Density of states near the Fermi level, formation energy and lattice parameter a of crystals of space group P4/mmm that contain carbon

For 7 crystals of space group P4/mmm that contain carbon I have put together the density of states near the Fermi level, formation energy and lattice parameter a below. None of these numbers are measured. They come from AM05 calculations run in VASP 6.6.1.

\begin{tabular}{lrrr}
\hline
crystal & DOS within 0.2 eV of the Fermi level (states/eV per atom) & formation energy (eV/atom) & a (Å) \\
\hline
CoNiC2 & 0.734 & 1.2151 & 2.467 \\
TaVC2 & 0.487 & -0.5202 & 3.049 \\
TiNbCN & 0.376 & -1.1715 & 3.078 \\
HfTaC2 & 0.266 & -0.8459 & 3.193 \\
HfNbC2 & 0.295 & -0.8114 & 3.197 \\
TiNbPC & 0.489 & -0.5872 & 3.288 \\
TiNbAsC & 0.539 & -0.2296 & 3.357 \\
\hline
\end{tabular}

The lattice parameter a ranges from 2.467 Å for CoNiC2 up to 3.357 Å for TiNbAsC. If you sort the crystals by formation energy, the lattice parameter a jumps around without any clear trend. Among the 4 crystals that contain niobium, the lattice parameter a averages 3.230 Å, while the other crystals average 2.903 Å.